For 6 crystals of space group R3m that contain selenium, the density and lattice parameter a listed here come from calculations with PBE+D3, carried out in Quantum ESPRESSO 7.5. The mean atomic mass shown alongside follows from the formula alone and is not a calculated result.

| crystal | density (g/cm³) | mean atomic mass (u) | a (Å) |
|---|---|---|---|
| GaInSe2 | 5.2 | 85.62 | 3.921 |
| Zn2TeSe | 5.5 | 84.33 | 4.163 |
| Cd2TeSe | 5.6 | 107.85 | 4.477 |
| Sb2TeSe2 | 6.1 | 105.81 | 4.147 |
| BiSbTe2Se | 7.0 | 132.98 | 4.286 |
| Hg2TeSe | 7.8 | 151.94 | 4.504 |

GaInSe2 has the smallest lattice parameter a in the table (3.921 Å), and Hg2TeSe the largest (4.504 Å). Broadly speaking, a higher mean atomic mass goes hand in hand with a larger lattice parameter a in this table. Not every crystal follows suit. Although GaInSe2 exceeds Zn2TeSe in mean atomic mass, with 85.62 u against 84.33 u, its lattice parameter a of 3.921 Å is smaller than that of Zn2TeSe, which is 4.163 Å. Replacing a single element with the next one down its group of the periodic table raises the lattice parameter a at every step: Zn2TeSe 4.163 Å, Cd2TeSe 4.477 Å, Hg2TeSe 4.504 Å.